For 7 sheets that contain germanium, we report the electron affinity and ionisation energy as obtained from calculations with PBEsol, run in GPAW 26.7.0. The geometries come from an earlier relaxation with rev-vdW-DF2 and were kept as they were for the present calculations.

| crystal | form | electron affinity (eV) | ionisation energy (eV) |
|---|---|---|---|
| MnGeCl6 | single layer | 5.44 | 6.19 |
| TiGeO3 | single layer | 3.90 | 5.72 |
| GeBiSbTe4 | single layer | 4.26 | 5.11 |
| GeS | 3 layers | 3.62 | 4.95 |
| GeSnSe2 | 2 layers | 4.13 | 4.74 |
| Ge2SeS | 2 layers | 3.59 | 4.71 |
| GeSe | 3 layers | 3.70 | 4.58 |

Among the crystals listed, the highest ionisation energy belongs to MnGeCl6 (6.19 eV) and the lowest ionisation energy to GeSe (4.58 eV). In general, the ionisation energy follows the electron affinity: where the electron affinity is larger, the ionisation energy is usually higher too.

Set against TiGeO3, GeBiSbTe4 breaks the pattern: with 4.26 eV its electron affinity is larger than the 3.90 eV of TiGeO3, but with 5.11 eV its ionisation energy is lower than the 5.72 eV of TiGeO3. For the 3 crystals that contain selenium, the mean ionisation energy comes to 4.68 eV, against 5.49 eV for the other entries.